Computed ionisation energy and minimum direct gap for a set of single layers that contain chlorine

Calculated values (HSE06@PBE, GPAW) of the ionisation energy and minimum direct gap are tabulated for 12 single layers that contain chlorine. Relaxation of the structures had been done with PBEsol in advance.

| crystal | ionisation energy (eV) | minimum direct gap (eV) |
|---|---|---|
| NbAgCl6 | 7.690 | 3.160 |
| CdBiS2Cl | 6.519 | 2.150 |
| InCl | 5.655 | 3.438 |
| LuYCl6 | 9.346 | 6.857 |
| YClO | 8.461 | 6.706 |
| NaNbCl6 | 8.636 | 3.997 |
| MgCl2 | 9.201 | 7.494 |
| CdGeCl6 | 8.680 | 4.054 |
| ZnHgCl4 | 8.318 | 4.016 |
| KBiCl4 | 8.055 | 3.878 |
| ZnGeCl6 | 8.713 | 4.054 |
| CaGeBr5Cl | 8.039 | 2.947 |

Of all entries, the minimum direct gap is largest for MgCl2, at 7.494 eV, and smallest for CdBiS2Cl, at 2.150 eV. Crystals with a larger minimum direct gap mostly have a higher ionisation energy as well. Against the tendency, the ionisation energy of InCl is lower than that of CaGeBr5Cl (5.655 eV against 8.039 eV), although InCl has the larger minimum direct gap (3.438 eV against 2.947 eV).